Here are 9 crystals that contain niobium with their volume per atom and density. None of these numbers were measured. They come from LDA calculations run in VASP 6.6.1. The mean atomic mass is simply worked out from the chemical formula, not from the calculations.

```
crystal,mean atomic mass (u),volume per atom (Å³),density (g/cm³)
TaNb4VN6 (P-6),57,10.705,8.89
NbC (NiAs type),52,11.020,7.90
Nb4C3 (I4/mmm),58,12.202,7.93
SrMgNb2O6 (P4/mmm),39,12.455,5.25
NbW2MoSi8 (P2/m),65,13.464,8.03
Sr2LuNbO6 (P4/mmm),54,13.584,6.59
TaNbSi4 (Pmma),64,14.578,7.33
Ti3NbPt2 (Pmc2_1),104,15.600,11.12
TiNb3 (P4/mmm),82,16.760,8.09
```

As a rule, the volume per atom goes up with the mean atomic mass. It is a tendency, not a law. TaNb4VN6 and SrMgNb2O6 go against the trend. The mean atomic mass is 57 u for TaNb4VN6 and 39 u for SrMgNb2O6. But the volume per atom is 10.705 Å³ for TaNb4VN6 and 12.455 Å³ for SrMgNb2O6, so it is smaller for TaNb4VN6. The volume per atom ranges from 10.705 Å³ for TaNb4VN6 up to 16.760 Å³ for TiNb3.

The volumes here come from LDA, which usually makes them slightly smaller than measured. The densities are therefore slightly too high.